Using PBE+D3(BJ) as implemented in VASP, we obtain the effective electron mass and effective hole mass of 7 single layers, shown in the table.

\begin{tabular}{lrr}
\hline
crystal & electron mass (mₑ) & hole mass (mₑ) \\
\hline
Bi2S3 & 0.306 & 0.620 \\
Bi2Sb2Te3S3 & 0.129 & 0.769 \\
GeSn3Se4S4 & 0.379 & 0.358 \\
ZrHfSe2S2 & 0.376 & 0.185 \\
CrSiTe3 & 0.598 & 0.257 \\
As4Se3S3 & 0.146 & 0.424 \\
Sb2Se3 & 0.140 & 0.590 \\
\hline
\end{tabular}

With 0.598 mₑ, CrSiTe3 tops the table in effective electron mass, and Bi2Sb2Te3S3 comes last with 0.129 mₑ. A larger effective electron mass largely goes together with a smaller effective hole mass, though not for every pair of crystals. Compared with As4Se3S3, Bi2S3 has a larger effective electron mass (0.306 mₑ against 0.146 mₑ) but a larger effective hole mass (0.620 mₑ against 0.424 mₑ), contrary to the trend.